For 9 crystals of space group P6_3/mmc that contain sulfur, the mean nearest-neighbour distance and density come from calculations with PET-MAD-S 1.6 in UPET. The table collects them. The mean atomic mass comes from the formula, not from the calculations.

\begin{tabular}{lrrr}
\hline
crystal & mean nearest-neighbour distance (Å) & density (g/cm³) & mean atomic mass (u) \\
\hline
Hf2S & 2.63 & 11.1 & 129.68 \\
TaInS2 & 2.56 & 7.1 & 89.97 \\
Nb2CS & 2.32 & 6.8 & 57.47 \\
VPbS2 & 2.51 & 6.6 & 80.57 \\
LiNbS2 & 2.51 & 4.3 & 40.99 \\
AlAgS2 & 2.38 & 4.2 & 49.74 \\
ZnS & 2.30 & 4.2 & 48.72 \\
NaNbS2 & 2.58 & 4.2 & 45.00 \\
KNbS2 & 2.66 & 4.0 & 49.03 \\
\hline
\end{tabular}

Here the mean atomic mass and the mean nearest-neighbour distance seem unrelated. Neither tracks the other in a clear way. Only one element differs along LiNbS2 2.51 Å, NaNbS2 2.58 Å, KNbS2 2.66 Å, each time one row further down the group. Each step raises the mean nearest-neighbour distance. The mean nearest-neighbour distance ranges from 2.30 Å for ZnS to 2.66 Å for KNbS2.